The table brings together 12 films that contain selenium and their surface energy and mean nearest-neighbour distance, every figure the result of a calculation with MACE-MPA-0+D3(BJ), run in MACE.

```
crystal          crystal structure    film  surface energy (J/m²)  mean nearest-neighbour distance (Å)
ZrSiSe(100)                 P4/nmm  12.6 Å                   1.86                               2.6477
NaMo3Se3(0001)              P6_3/m   4.5 Å                   1.13                               2.6331
Bi2SeO2(101)                I4/mmm   7.5 Å                   0.69                               2.3499
InSe(010)                     Pnnm  22.1 Å                   0.64                               2.6881
MgCdSe2(11-20)                 R3m   6.4 Å                   0.56                               2.5518
ZnSe(110)              zinc blende   8.1 Å                   0.55                               2.4168
CdSeO4(100)                 Pmn2_1   6.6 Å                   0.55                               1.7664
Na2SeO4(010)                  Fddd   5.2 Å                   0.54                               1.8738
Zn4CdSe5(100)                I-4m2   8.2 Å                   0.52                               2.4442
Mg4Te3Se(11-20)               P3m1   4.5 Å                   0.44                               2.6417
Cd2TeSe(11-20)                 R3m   6.8 Å                   0.38                               2.6666
MgHgTeSe(11-20)                R3m   9.0 Å                   0.34                               2.6484
```

As far as this table goes, the surface energy and the mean nearest-neighbour distance seem to be unrelated. No crystal in the table has a surface energy above that of ZrSiSe(100), which comes to 1.86 J/m², and none falls below that of MgHgTeSe(11-20), at 0.34 J/m².